Ionisation energy and minimum direct gap of films with (100) faces

All values in the table are calculated. They cover the ionisation energy and minimum direct gap of 12 films with (100) faces and come from LDA runs in CP2K. Relaxation of the structures had been done with HSE06 ahead of these runs.

```
crystal	crystal structure	film	ionisation energy (eV)	minimum direct gap (eV)
GeSn4Te5(100)	I4	14.7 Å	4.686	0.7
Bi2SO2(100)	Pnnm	5.7 Å	5.459	1.4
Ga2In3P5(100)	I-4m2	6.0 Å	5.346	0.8
Mg2CdSeS2(100)	Cmc2_1	12.3 Å	6.204	2.3
Ag2SnSeS2(100)	Cmc2_1	18.3 Å	5.454	0.5
Pb3O4(100)	Pbam	10.2 Å	6.599	1.5
Zn2GaNO2(100)	Cmc2_1	14.4 Å	5.955	1.3
Zn4CdTeSe4(100)	Imm2	8.2 Å	5.518	1.4
Cd3Hg2SeS4(100)	I-4m2	4.2 Å	5.684	1.5
Cd2SiSnP4(100)	I-4	5.8 Å	4.981	1.0
ZnAlNO(100)	Pca2_1	11.0 Å	5.787	1.8
AlAgHg2S4(100)	I-42m	8.6 Å	6.219	1.4
```

Crystals with a higher ionisation energy tend to have a larger minimum direct gap as well. Not every pair fits. AlAgHg2S4(100) has an ionisation energy of 6.219 eV and ZnAlNO(100) one of 5.787 eV, yet the minimum direct gap of AlAgHg2S4(100) (1.4 eV) is smaller than that of ZnAlNO(100) (1.8 eV).